Computed change in volume per atom and distance to the site's neighbours of cerium-doped crystals

Below are the change in volume per atom and distance to the site's neighbours of 13 cerium-doped crystals. All values were calculated with PET-OMat-S using UPET.

| crystal | crystal structure | defect | change in volume (%) | mean distance to neighbours (Å) |
|---|---|---|---|---|
| Si2GeN4 | P2_1/m | Ce-doped, cell of 28 atoms | 6.95 | 2.12 |
| SrTiO3 | cubic perovskite | Ce-doped, cell of 40 atoms | 5.16 | 2.14 |
| Al2O3 | C2/m | Ce-doped, cell of 30 atoms | 6.23 | 2.16 |
| SiGeSnN4 | P2_1/m | Ce-doped, cell of 28 atoms | 2.09 | 2.19 |
| Al3InO6 | R3 | Ce-doped, cell of 40 atoms | 5.92 | 2.25 |
| ScInO3 | R3c | Ce-doped, cell of 40 atoms | 1.04 | 2.28 |
| HfO2 | P2_1/c | Ce-doped, cell of 24 atoms | 3.30 | 2.28 |
| LaAgO2 | R-3m | Ce-doped, cell of 28 atoms | -1.35 | 2.31 |
| Sn3N4 | Fd-3m | Ce-doped, cell of 28 atoms | 2.37 | 2.33 |
| In2O3 | R-3c | Ce-doped, cell of 30 atoms | 2.16 | 2.33 |
| HfN | rock salt | Ce-doped, cell of 32 atoms | 2.19 | 2.38 |
| La2O3 | P-3m1 | Ce-doped, cell of 30 atoms | -0.63 | 2.47 |
| LaAuPb | P6_3mc | Ce-doped, cell of 24 atoms | 0.09 | 3.53 |

Of all entries, Ce-doped LaAuPb has the largest distance to the site's neighbours, at 3.53 Å, and Ce-doped Si2GeN4 the smallest, at 2.12 Å. As a rule, a larger distance to the site's neighbours goes with a smaller change in volume per atom in this table, though not in every case. Compared with Ce-doped SiGeSnN4, Ce-doped Sn3N4 has the larger distance to the site's neighbours (2.33 Å against 2.19 Å), yet its change in volume per atom, at 2.37 % against 2.09 %, is larger. A mean distance to the site's neighbours of 2.77 Å is found for the 3 crystals that contain lanthanum, against 2.25 Å for the others.